The table below lists the formation energy and density of 12 crystals of space group Pm, calculated at the PET-OMat-S level with UPET. The mean atomic mass is not a calculated result: it follows directly from the chemical formula.

| crystal | mean atomic mass (u) | formation energy (eV/atom) | density (g/cm³) |
|---|---|---|---|
| In2Hg3Pt3 | 177.1 | −0.11 | 13.7 |
| Pt4Si3Ge | 117.2 | −0.61 | 12.4 |
| Pt7IrSi8 | 111.4 | −0.69 | 12.2 |
| Hf3Ti2CrN6 | 63.9 | −1.55 | 10.0 |
| In5Cu3 | 95.6 | 0.07 | 7.7 |
| Sn2Pb6Se5S3 | 123.2 | −0.52 | 7.2 |
| GaIn3As3P | 83.7 | −0.25 | 5.1 |
| Si7GeSn12 | 84.7 | 0.13 | 4.7 |
| Sc3B5As7P | 46.5 | −0.20 | 4.5 |
| SiSn | 73.4 | 0.18 | 4.4 |
| Si2GeN4 | 26.4 | −0.79 | 3.9 |
| SiC | 20.0 | 0.41 | 3.0 |

The density ranges from 3.0 g/cm³ for SiC to 13.7 g/cm³ for In2Hg3Pt3. There is a general tendency for the mean atomic mass to be higher where the density is higher.

Compare Hf3Ti2CrN6 with Si7GeSn12: density 10.0 g/cm³ against 4.7 g/cm³, mean atomic mass 63.9 u against 84.7 u. Here the higher density comes with a lower mean atomic mass, contrary to the tendency. For Si7GeSn12, the volume per atom is 29.82 Å³, against 10.58 Å³ for Hf3Ti2CrN6. That is why Si7GeSn12 is the less dense crystal, even though its atoms are heavier. Pt7IrSi8 and Sn2Pb6Se5S3 are a further exception: Pt7IrSi8 has the higher density (12.2 g/cm³ against 7.2 g/cm³), yet its mean atomic mass, at 111.4 u, is lower than that of Sn2Pb6Se5S3 at 123.2 u. The lower density of Sn2Pb6Se5S3 follows from the space its atoms occupy. Its volume per atom is 28.52 Å³, against 15.17 Å³ for Pt7IrSi8, which outweighs the higher mean atomic mass. The 3 crystals that contain platinum have a mean density of 12.8 g/cm³, against 5.6 g/cm³ for the remainder.